In this example, 9 crystals of three elements are compared. Their longitudinal speed of sound, shear modulus and volume per atom were calculated with MACE-MPA-0, using MACE 0.3.16.

```
crystal,structure,longitudinal speed of sound (km/s),shear modulus (GPa),volume per atom (Å³)
Zr5Hf3N8,P3m1,6.79,145.70,12.039
TaV6N7,R-3,6.36,68.51,8.934
Ta2Si3C5,R3m,5.80,55.04,12.103
CrFeRh2,Pmmm,5.60,96.38,13.230
MnCo2Sb,Heusler,5.13,55.83,13.456
V2HgS4,spinel,4.58,26.87,20.171
AlCd2Cu,Pm,3.38,16.78,18.608
Sn2Sb2O7,P2_1/c,3.37,13.21,20.122
CuAg2Sn,Pmn2_1,3.24,17.67,17.783
```

The largest volume per atom in the table is found for V2HgS4 (20.171 Å³), and the smallest volume per atom for TaV6N7 (8.934 Å³). As a rule, crystals with a higher longitudinal speed of sound are seen to have a smaller volume per atom, although there are exceptions. The trend does not hold everywhere. Compared with CuAg2Sn, V2HgS4 has a higher longitudinal speed of sound (4.58 km/s against 3.24 km/s), but its volume per atom is larger (20.171 Å³ against 17.783 Å³).